For 19 crystals that contain tantalum we compute the volume per atom and density with PBE, using VASP, and collect the results in the table below. We derive the mean atomic mass from the formula alone, not from the calculations.

```
crystal	structure	mean atomic mass (u)	volume per atom (Å³)	density (g/cm³)
YTaTe2I	P4/mmm	130	39.4	5.5
Li4TaO	P6/mmm	37	10.9	5.7
NaTaO	P6_3/mmc	73	20.0	6.1
Ta2SiI2	P6/mmm	129	33.4	6.4
Ta2SiI2O	P4mm	110	24.9	7.3
TaPtS3	cubic perovskite	94	21.4	7.3
TaSiO4	F-43m	46	10.0	7.6
TaCuTe2	P6_3mc	125	21.6	9.6
Ta2AlN3	P6/mmm	72	12.2	9.8
TaH5	F-43m	31	5.1	10.0
TaSb	P4/mmm	151	24.3	10.3
Ta2S	P4/mmm	131	19.8	11.0
NaTa3O3	Cm	88	12.9	11.3
TaAs	rock salt	128	18.3	11.6
TaN	Pm-3m	97	12.8	12.6
TaH	P4/mmm	91	11.5	13.1
Ta5AlN6	P4/mmm	85	10.5	13.3
Ta4O	P-43m	148	17.0	14.5
TaN	Pmmn	97	10.8	15.0
```

YTaTe2I shows the largest volume per atom in the table (39.4 Å³), while TaH5 shows the smallest (5.1 Å³). On the whole, the mean atomic mass grows with the volume per atom, although the trend admits exceptions. Compare Ta2SiI2O with Ta4O. The volume per atom of Ta2SiI2O is larger (24.9 Å³ against 17.0 Å³), while its mean atomic mass is lower (110 u against 148 u).